Using SevenNet with SevenNet-l3i5, we obtained the Young's modulus, elastic constant C11, minimum optical phonon frequency and Poisson's ratio of 18 crystals that contain molybdenum, listed in the table below.

| crystal | structure | Young's modulus (GPa) | C11 (GPa) | min. optical phonon at Γ (cm⁻¹) | Poisson's ratio |
|---|---|---|---|---|---|
| ReMoO6 | P4/mmm | 275 | 574.14 | -189.19 | 0.28 |
| TiAlWMo | F-43m | 120 | 218.88 | 134.60 | 0.39 |
| CrMo3N4 | P-3m1 | 157 | 471.64 | -47.93 | 0.42 |
| TiMoC | R3m | 167 | 287.19 | 206.43 | 0.35 |
| Ta2Mo2CN | I-4m2 | 218 | 477.03 | 97.22 | 0.34 |
| Ca2TiMoO6 | Fm-3m | 16 | 205.90 | -215.95 | 0.48 |
| TaNb2Co7Mo3 | R3m | 201 | 341.36 | 66.86 | 0.36 |
| NbVMo | I4mm | 82 | 234.50 | 153.87 | 0.43 |
| Hf2NbMoN4 | I-4m2 | 191 | 467.58 | 70.32 | 0.39 |
| TaMoAsC | P3m1 | 202 | 289.10 | 94.30 | 0.33 |
| AlInMo6 | Pm-3 | 193 | 396.91 | 109.95 | 0.37 |
| Nb2AlCo7Mo3 | R3m | 203 | 369.75 | 81.53 | 0.36 |
| Ti3Co8Mo | R3m | 209 | 325.38 | 45.42 | 0.34 |
| MoN | WC type | 288 | 481.23 | 311.50 | 0.36 |
| ZrWMo2N4 | P-3m1 | 271 | 477.11 | 60.95 | 0.39 |
| WMoN2 | P-3m1 | 327 | 472.54 | -101.64 | 0.33 |
| TiMoN | I4_1md | 237 | 437.73 | 119.04 | 0.32 |
| Nb2Co7WMo3 | R3m | 233 | 361.74 | 72.81 | 0.33 |

We find no clear link between the minimum optical phonon frequency and the elastic constant C11 for this set of crystals. At the top of the minimum optical phonon frequency range stands MoN with 311.50 cm⁻¹. At the bottom stands Ca2TiMoO6 with -215.95 cm⁻¹. Negative entries in the phonon table stand for imaginary frequencies. Where they appear, the structure is not stable in this form.